**Defect formation energy and maximum shift of a host atom of indium interstitials from calculation**

Calculations with UPET at the PET-OMAD-S level yielded the defect formation energy and maximum shift of a host atom reported below for 9 indium interstitials.

```
crystal      crystal structure                             defect  defect formation energy (eV)  max. shift of a host atom (Å)
GaIn3O6                     R3  In interstitial, cell of 41 atoms                          5.09                           0.68
In3As2N                   P3m1  In interstitial, cell of 25 atoms                          1.11                           1.05
AlIn5As2P4                P3m1  In interstitial, cell of 37 atoms                          1.97                           0.26
AlGa3In3Sb7                R3m  In interstitial, cell of 43 atoms                          1.10                           2.69
In3Sb2As                 P-3m1  In interstitial, cell of 25 atoms                          0.75                           0.83
La4InTe3                I4/mmm  In interstitial, cell of 33 atoms                          1.76                           0.47
GaInSbP                    R3m  In interstitial, cell of 29 atoms                          1.16                           2.60
In4As3P                   Cmm2  In interstitial, cell of 33 atoms                          2.17                           0.29
GaInCu2Te4                 I-4  In interstitial, cell of 33 atoms                          1.23                           2.67
```

Of all entries, the In interstitial in AlGa3In3Sb7 shows the largest maximum shift of a host atom, 2.69 Å, and the In interstitial in AlIn5As2P4 the smallest, 0.26 Å. A smaller maximum shift of a host atom is mostly found in crystals whose defect formation energy is higher. Not all pairs follow the trend. For the In interstitial in GaInCu2Te4, the defect formation energy is higher than for the In interstitial in In3Sb2As (1.23 eV against 0.75 eV), while the maximum shift of a host atom of the In interstitial in GaInCu2Te4 (2.67 Å) is larger than that of the In interstitial in In3Sb2As (0.83 Å).